Density and mean nearest-neighbour distance for crystals that contain mercury, as calculated

For 18 crystals that contain mercury, the table gives the density and mean nearest-neighbour distance. These are calculated values, obtained with MACE-MPA-0+D3(BJ) in MACE. The mean atomic mass is fixed by the composition, so it is given here without any calculation.

| crystal | structure | density (g/cm³) | mean atomic mass (u) | mean nearest-neighbour distance (Å) |
|---|---|---|---|---|
| Mg2ZnHgTe2S2 | Cm | 4.86 | 79.2 | 2.519 |
| Li2HgSiTe4 | I-42m | 5.30 | 94.1 | 2.603 |
| ZnHgS2 | R3m | 6.06 | 82.5 | 2.389 |
| AlInHgTe4 | I-4 | 6.08 | 121.8 | 2.690 |
| ZnHgS2 | Cm | 6.09 | 82.5 | 2.404 |
| CdHgS2 | R3m | 6.09 | 94.3 | 2.548 |
| CdHgS2 | P-4m2 | 6.09 | 94.3 | 2.550 |
| Cu2HgSnSe4 | I-42m | 6.48 | 95.3 | 2.460 |
| CdHgTeSe | P3m1 | 6.67 | 129.9 | 2.710 |
| HgCdTe2 | Cm | 6.70 | 142.1 | 2.833 |
| CdHg2Te3 | P3m1 | 7.04 | 149.4 | 2.834 |
| HgSiO3 | C2/m | 7.04 | 55.3 | 1.768 |
| CdHg2Se3 | P3m1 | 7.05 | 125.1 | 2.669 |
| ZnHg4Te5 | Imm2 | 7.39 | 150.6 | 2.760 |
| HgI | I4/mmm | 7.50 | 163.7 | 2.727 |
| Hg2TeO3 | Pma2 | 7.67 | 96.1 | 2.011 |
| Hg5Te3Se2 | Cm | 7.75 | 154.4 | 2.733 |
| Hg2TeSe | P-4m2 | 7.76 | 151.9 | 2.736 |

The density is highest for Hg2TeSe, at 7.76 g/cm³, and lowest for Mg2ZnHgTe2S2, at 4.86 g/cm³. If we compare two crystals, the one with the higher density will in most cases also have the higher mean atomic mass. One exception: HgSiO3 has a higher density than AlInHgTe4 (7.04 g/cm³ against 6.08 g/cm³), while its mean atomic mass is lower (55.3 u against 121.8 u). The heavier atoms of AlInHgTe4 would raise its density, yet AlInHgTe4 is still less dense than HgSiO3. This follows entirely from the larger volume per atom of AlInHgTe4: 33.30 Å³, against 13.05 Å³ for HgSiO3.